**Computed minimum direct gap, ionisation energy, electron affinity and mean nearest-neighbour distance for a set of films with (110) faces**

This section collects the minimum direct gap, ionisation energy, electron affinity and mean nearest-neighbour distance of 11 films with (110) faces. Every value was obtained from r2SCAN calculations carried out in the unnamed code.

```
crystal,crystal structure,film,minimum direct gap (eV),ionisation energy (eV),electron affinity (eV),mean nearest-neighbour distance (Å)
Li2ClF(110),P4/mmm,16.5 Å,7.1,7.82,0.8,2.10
YScInN3(110),I4mm,4.7 Å,0.9,3.63,2.7,2.22
MgZnTe2(110),I-42d,6.7 Å,2.5,5.73,3.4,2.63
ScInN2(110),P4/mmm,11.4 Å,1.0,3.86,3.5,2.24
Li5Zn7Ag2P7(110),–,"14 Å, Ag at the surface",1.0,4.67,3.6,2.45
CuBSe2(110),I-42d,3.7 Å,2.3,5.83,3.7,2.06
CdPb4Te5(110),I4/m,21.2 Å,1.0,4.67,4.0,3.04
SiO2(110),C222_1,13.0 Å,2.4,6.60,4.2,1.58
InSb(110),zinc blende,7.0 Å,1.1,4.80,4.3,2.83
TiO2(110),Pbcn,3.5 Å,3.7,7.98,4.4,1.79
In5Sb3P2(110),–,"12 Å, P at the surface",0.5,5.01,4.5,2.70
```

Sorting the crystals by minimum direct gap reveals a general tendency for the ionisation energy to be higher where the minimum direct gap is larger. The trend does not hold for every pair. For ScInN2(110) the minimum direct gap is 1.0 eV, larger than the 0.5 eV of In5Sb3P2(110), but the ionisation energy of ScInN2(110) is 3.86 eV, which is lower than the 5.01 eV found for In5Sb3P2(110).